# Tabulated formation energy, mean nearest-neighbour distance and density of states near the Fermi level of crystals that contain rhenium

Listed below are 10 crystals that contain rhenium together with their formation energy, mean nearest-neighbour distance and density of states near the Fermi level, as calculated with r2SCAN+D3(BJ) using GPAW.

| crystal | structure | formation energy (eV/atom) | mean nearest-neighbour distance (Å) | DOS within 0.2 eV of the Fermi level (states/eV per atom) |
|---|---|---|---|---|
| ReWSe2S2 | P3m1 | -0.5441 | 2.435 | 0.597 |
| Re2TeSeS2 | P3m1 | -0.2049 | 2.454 | 0.745 |
| TaReTe2S2 | P3m1 | -0.4753 | 2.531 | 0.747 |
| ReMoSe4 | Cm | -0.4716 | 2.500 | 0.444 |
| ReWS4 | Cm | -0.7250 | 2.381 | 0.444 |
| ReMoTe2S2 | P-6m2 | -0.3453 | 2.548 | 0.273 |
| ReMoS4 | Pm | -0.7664 | 2.377 | 0.496 |
| ReWTe2S2 | P-6m2 | -0.2381 | 2.551 | 0.270 |
| ReMoTe4 | Cm | -0.1003 | 2.679 | 0.388 |
| ReTeS | P-6m2 | -0.0960 | 2.541 | 0.798 |

Crystals with a larger mean nearest-neighbour distance tend to have a higher formation energy as well. One counterexample is TaReTe2S2, whose mean nearest-neighbour distance of 2.531 Å is larger than that of Re2TeSeS2 (2.454 Å). Its formation energy of -0.4753 eV/atom is nevertheless lower than the -0.2049 eV/atom found for Re2TeSeS2. Of all entries, ReMoTe4 shows the largest mean nearest-neighbour distance and ReMoS4 the smallest, with values of 2.679 Å and 2.377 Å. With a mean nearest-neighbour distance of 2.531 Å for TaReTe2S2 and 2.541 Å for ReTeS, the two crystals are almost equal in this respect. Their formation energy, however, is -0.4753 eV/atom and -0.0960 eV/atom. These calculations leave open whether every crystal listed can be made, and several exist only on paper.